**Crystals that contain silicon: calculated volume per atom and density**

Table 1 gives calculated values of volume per atom and density for 10 crystals that contain silicon. The calculations used PET-MAD-S 1.6 and were run in UPET. The mean atomic mass requires no calculation beyond the formula of each crystal.

```
crystal    structure  volume per atom (Å³)  density (g/cm³)  mean atomic mass (u)
CaMgSi          Pnma                22.785            2.246                    31
Si3Ge         Pmc2_1                20.778            3.135                    39
Li2La2Si3       Cmcm                21.091            4.228                    54
ZrSiGe2          R3m                24.689            4.449                    66
Si4Ge3Sn3         Cm                25.235            4.517                    69
Co3NiSi8      I4/mmm                12.536            5.079                    38
HfSi3Ge3C       Pmm2                19.601            5.217                    62
HfSi2SnO8      I-4m2                10.719            6.215                    40
Ta3Nb2Si5       Immm                16.738            8.622                    87
TaWSi4          F222                13.756            9.599                    80
```

In most cases, a larger volume per atom goes with a lower density. One exception concerns Si4Ge3Sn3 and Si3Ge. Of the two, Si4Ge3Sn3 has the larger volume per atom, at 25.235 Å³ compared with 20.778 Å³. Its density of 4.517 g/cm³ is nevertheless higher than the 3.135 g/cm³ found for Si3Ge. Although the atoms of Si4Ge3Sn3 occupy more room than those of Si3Ge, Si4Ge3Sn3 is denser. The reason is its mean atomic mass of 69 u, compared with 39 u. Density is this mass divided by the volume per atom. Si4Ge3Sn3 shows the largest volume per atom in the table, with 25.235 Å³. HfSi2SnO8 lies at the other end, with 10.719 Å³. Crystals that contain germanium number 4 in this table. Their mean volume per atom is 22.576 Å³, compared with 16.271 Å³ for the others.